## Electron–phonon coupling constant and shear modulus of crystals of space group I4/mmm

The table below collects the electron–phonon coupling constant and shear modulus for 17 crystals of space group I4/mmm, computed with PBEsol in the unnamed code.

```
crystal   electron–phonon coupling λ  shear modulus (GPa)
TiAl3                          0.161                92.10
ScAu2                          0.161                53.90
Ti3Ru2                         0.170               103.28
TaMo2                          0.192               116.58
V2In                           0.256                91.11
Ta2Mo3                         0.303               107.41
Ti3C2N                         0.382               207.64
V3Pd2                          0.399                62.09
Ti2GaCu                        0.434                42.48
PtRhIr2                        0.434               179.87
V3Cu2                          0.460                73.17
Al3Ag                          0.539                25.77
TiNbAl2                        0.554                62.94
HfTa2C3                        0.665               223.71
Hf2Nb2C3                       0.811               136.25
Ta3Nb2                         1.051                57.12
TaNb2                          1.130                47.30
```

Here's one grouping: 4 crystals that contain niobium, with a mean electron–phonon coupling constant of 0.886, and the others, with a mean of 0.350. Sorting these crystals by electron–phonon coupling constant tells us nothing clear about their shear modulus.